The table lists work function and density of states near the Fermi level for 8 films with (010) faces, all calculated at the PBEsol level with GPAW. Before these calculations, all structures had been relaxed using r2SCAN.

| crystal | crystal structure | film | work function (eV) | DOS within 0.2 eV of the Fermi level (states/eV per atom) |
|---|---|---|---|---|
| Ti3MoN2(010) | Imm2 | 6.2 Å | 3.526 | 0.91 |
| Ta3NbC4(010) | C2/m | 4.7 Å | 4.319 | 0.59 |
| TaNbAsP(010) | Imm2 | 6.8 Å | 4.791 | 0.56 |
| ScWO4(010) | Cmmm | 10.4 Å | 4.419 | 0.49 |
| PdPtSi2(010) | Pmc2_1 | 6.0 Å | 5.033 | 0.45 |
| HfTa2C3(010) | Immm | 4.5 Å | 3.349 | 0.40 |
| AlWO4(010) | P2_1/c | 6.8 Å | 4.702 | 0.39 |
| HfTaNbC3(010) | Imm2 | 9.0 Å | 3.639 | 0.24 |

Within this set, the work function cannot be read off from the density of states near the Fermi level. Mean work function: 3.769 eV for the 3 crystals that contain carbon, 4.494 eV for all others.